# Point defects in crystals that contain silicon: calculated maximum gap near the Fermi level, outward shift of the neighbours and maximum shift of a host atom

Using VASP with PBEsol, maximum gap near the Fermi level, outward shift of the neighbours and maximum shift of a host atom were calculated for 9 point defects in crystals that contain silicon. The table gives the results.

| crystal | crystal structure | defect | max. gap near the Fermi level (eV) | mean outward shift of neighbours (Å) | max. shift of a host atom (Å) |
|---|---|---|---|---|---|
| ZnGa6SiN8 | P-42m | N vacancy (next to 3 Ga and 1 Si), cell of 31 atoms | 1.203 | −0.05 | 0.193 |
| SiGe3N4O2 | P1 | N vacancy (site 1 of 4), cell of 29 atoms | 1.554 | −0.10 | 0.229 |
| Hf2SiGeO8 | I-4 | Ge-on-Hf antisite (site 1 of 2), cell of 24 atoms | 2.200 | −0.03 | 0.216 |
| Si3Ge3N8 | R3 | N vacancy (next to 3 Ge), cell of 27 atoms | 1.552 | −0.13 | 0.135 |
| Li2Si2O5 | Ccc2 | O vacancy (3-fold site), cell of 35 atoms | 4.893 | −0.22 | 0.376 |
| Si3N4 | P31c | N vacancy (site 3 of 4), cell of 27 atoms | 1.187 | −0.08 | 0.228 |
| Si4GeSnN8 | Pm | Ge-on-Si antisite (site 3 of 4), cell of 28 atoms | 2.655 | 0.08 | 0.106 |
| SiGeSn2O8 | C2 | Ge-on-Sn antisite, cell of 24 atoms | 2.813 | −0.20 | 0.223 |
| Si3H | – | H vacancy, sheet, cell of 31 atoms | 0.276 | 0.06 | 0.056 |

The maximum shift of a host atom mostly runs against the outward shift of the neighbours here, with some exceptions. The N vacancy in SiGe3N4O2 and the Ge-on-Sn antisite in SiGeSn2O8 go against this: the N vacancy in SiGe3N4O2 has the larger outward shift of the neighbours (−0.10 Å against −0.20 Å), yet its maximum shift of a host atom is larger, 0.229 Å against 0.223 Å. Compare the Ge-on-Hf antisite in Hf2SiGeO8 with the N vacancy in Si3Ge3N8 as well. The outward shift of the neighbours of the Ge-on-Hf antisite in Hf2SiGeO8 is larger (−0.03 Å vs −0.13 Å), while the maximum shift of a host atom of the Ge-on-Hf antisite in Hf2SiGeO8 is larger (0.216 Å vs 0.135 Å).